## Computed minimum optical phonon frequency, maximum zone-centre phonon frequency without LO shift and formation energy of crystals of space group P6_3/mmc

The table below lists 12 crystals of space group P6_3/mmc with their minimum optical phonon frequency, maximum zone-centre phonon frequency without LO shift and formation energy, all calculated with PET-MAD-S 1.6 in UPET.

<table>
<tr><th>crystal</th><th>min. optical phonon at Γ (cm⁻¹)</th><th>max. phonon at Γ, no LO shift (cm⁻¹)</th><th>formation energy (eV/atom)</th></tr>
<tr><td>NbMo2N3</td><td>89</td><td>541.44</td><td>-0.73</td></tr>
<tr><td>Zr2RuSi</td><td>71</td><td>392.29</td><td>-0.35</td></tr>
<tr><td>Ru2B3</td><td>107</td><td>722.52</td><td>-0.37</td></tr>
<tr><td>Zr2SnC</td><td>49</td><td>541.52</td><td>-0.92</td></tr>
<tr><td>LiAuS</td><td>-46</td><td>246.19</td><td>-0.58</td></tr>
<tr><td>MgReN2</td><td>84</td><td>679.19</td><td>-0.55</td></tr>
<tr><td>AgSiPb</td><td>-30</td><td>212.43</td><td>0.54</td></tr>
<tr><td>V4SiC3</td><td>70</td><td>704.88</td><td>-0.61</td></tr>
<tr><td>Ta2CS</td><td>66</td><td>666.28</td><td>-0.89</td></tr>
<tr><td>Ir2N</td><td>-53</td><td>238.83</td><td>1.01</td></tr>
<tr><td>Na3P</td><td>28</td><td>241.36</td><td>-0.47</td></tr>
<tr><td>Li2MgSb</td><td>-156</td><td>359.55</td><td>-0.42</td></tr>
</table>

There is a tendency for a higher maximum zone-centre phonon frequency without LO shift to come with a higher minimum optical phonon frequency, with some exceptions. For V4SiC3 against NbMo2N3 it works the other way: the higher maximum zone-centre phonon frequency without LO shift belongs to V4SiC3 (704.88 cm⁻¹ against 541.44 cm⁻¹), but the minimum optical phonon frequency of V4SiC3 is lower (70 cm⁻¹ against 89 cm⁻¹). For the minimum optical phonon frequency, the range runs from -156 cm⁻¹ for Li2MgSb up to 107 cm⁻¹ for Ru2B3. In the phonon table, negative frequencies stand for imaginary ones, which means the structure is not stable in this form.